**Volume per atom, density and maximum atomic spin moment of crystals of two elements**

For 8 crystals of two elements we calculated the volume per atom, density and maximum atomic spin moment with PBEsol+U, using VASP. The results are collected in the table below.

```
crystal	volume per atom (Å³)	density (g/cm³)	max. spin moment of an atom (μB)
MnS (R-3m)	17.4	4.2	4.5
GdCu (CsCl type)	20.7	8.9	7.0
MnO (R-3m)	10.9	5.4	4.6
NiO (rock salt)	8.7	7.1	1.8
FeO (R-3m)	9.5	6.3	3.7
CoO (R-3m)	8.9	7.0	2.6
MnO2 (P4_2nm)	9.4	5.1	3.0
SrEu (Cmmm)	47.8	4.2	6.8
```

The table shows a positive tendency between maximum atomic spin moment and volume per atom. A larger maximum atomic spin moment mostly comes with a larger volume per atom. A counterexample: GdCu (maximum atomic spin moment 7.0 μB, volume per atom 20.7 Å³) and SrEu (maximum atomic spin moment 6.8 μB, volume per atom 47.8 Å³). The maximum atomic spin moment of GdCu is larger, yet its volume per atom is smaller. Averaged over the 5 crystals that contain oxygen, the maximum atomic spin moment is 3.1 μB, compared with 6.1 μB for the remaining crystals.